### Crystals of space group Pm that contain phosphorus: estimated Vickers hardness, lattice parameter b, lattice parameter a and longitudinal speed of sound

This table covers 15 crystals of space group Pm that contain phosphorus. It shows estimated Vickers hardness, lattice parameter b, lattice parameter a and longitudinal speed of sound. Each value is a SevenNet-l3i5 result from SevenNet.

| crystal | estimated Vickers hardness (GPa) | b (Å) | a (Å) | longitudinal speed of sound (km/s) |
|---|---|---|---|---|
| Al4PN3 | 10 | 3.26 | 5.35 | 9.01 |
| Al2Ga2PN3 | 9 | 3.30 | 5.43 | 6.91 |
| AlGa3PN3 | 9 | 3.33 | 5.49 | 6.36 |
| Al2Ga3InP6 | 6 | 3.93 | 5.58 | 5.85 |
| Ga4Sb2AsP | 4 | 4.15 | 5.91 | 4.11 |
| Ga4In2SbAs4P | 4 | 4.20 | 7.27 | 4.18 |
| Ga4In4SbAs6P | 4 | 4.24 | 7.37 | 4.02 |
| In2AsP | 4 | 4.29 | 7.44 | 4.20 |
| Ga4In2Sb3As2P | 3 | 4.29 | 7.47 | 3.80 |
| Ga4In2Sb4AsP | 3 | 4.35 | 7.56 | 3.60 |
| In6SbAs3P2 | 3 | 4.36 | 6.20 | 3.90 |
| Al3In5Sb5P3 | 3 | 4.38 | 7.62 | 3.98 |
| Al2GaIn5Sb5P3 | 3 | 4.39 | 7.62 | 3.88 |
| AlGa2In5Sb5P3 | 3 | 4.39 | 7.61 | 3.76 |
| Ga4In2Sb5P | 3 | 4.40 | 7.62 | 3.41 |

There is a tendency here. Crystals with a higher estimated Vickers hardness mostly show a higher longitudinal speed of sound too. A mean longitudinal speed of sound of 7.43 km/s holds for the 3 crystals that contain nitrogen. The remaining crystals average 4.06 km/s. The highest longitudinal speed of sound belongs to Al4PN3 (9.01 km/s). The lowest longitudinal speed of sound belongs to Ga4In2Sb5P (3.41 km/s).